Crystals of space group I-42m that contain sulfur: elastic constant C13, minimum direct gap and lattice parameter a

For 11 crystals of space group I-42m that contain sulfur, elastic constant C13, minimum direct gap and lattice parameter a were calculated with PBEsol in GPAW, and the table gives the results. Unlike the other columns, mean atomic mass is taken from the formula, not calculated.

<table>
<tr><th>crystal</th><th>C13 (GPa)</th><th>minimum direct gap (eV)</th><th>mean atomic mass (u)</th><th>a (Å)</th></tr>
<tr><td>TiZnCu2S4</td><td>77</td><td>0.8</td><td>46</td><td>5.32</td></tr>
<tr><td>Zn2GaCuS4</td><td>69</td><td>1.2</td><td>49</td><td>5.34</td></tr>
<tr><td>Zn2InCuS4</td><td>66</td><td>0.8</td><td>55</td><td>5.42</td></tr>
<tr><td>Li2CdSiS4</td><td>35</td><td>2.8</td><td>35</td><td>5.43</td></tr>
<tr><td>Mg2AlCuS4</td><td>61</td><td>2.0</td><td>33</td><td>5.45</td></tr>
<tr><td>Na2CdSiS4</td><td>30</td><td>2.4</td><td>39</td><td>5.46</td></tr>
<tr><td>CdAg2SiS4</td><td>61</td><td>1.0</td><td>61</td><td>5.52</td></tr>
<tr><td>Mg2ScCuS4</td><td>61</td><td>2.2</td><td>36</td><td>5.52</td></tr>
<tr><td>Mg2InCuS4</td><td>58</td><td>1.1</td><td>44</td><td>5.58</td></tr>
<tr><td>TiAg4S4</td><td>47</td><td>1.7</td><td>68</td><td>5.90</td></tr>
<tr><td>KNa2PS4</td><td>16</td><td>2.4</td><td>31</td><td>7.03</td></tr>
</table>

Of all entries, TiZnCu2S4 has the highest elastic constant C13 (77 GPa) and KNa2PS4 the lowest (16 GPa). Elastic constant C13 and minimum direct gap tend to move in opposite directions in this table. Zn2GaCuS4 and CdAg2SiS4 go against this tendency. The elastic constant C13 of Zn2GaCuS4 is 69 GPa and that of CdAg2SiS4 is 61 GPa, but the minimum direct gap of Zn2GaCuS4, 1.2 eV, is larger than that of CdAg2SiS4, 1.0 eV. For the 6 crystals that contain copper, the elastic constant C13 averages 65 GPa. The remaining crystals average 38 GPa.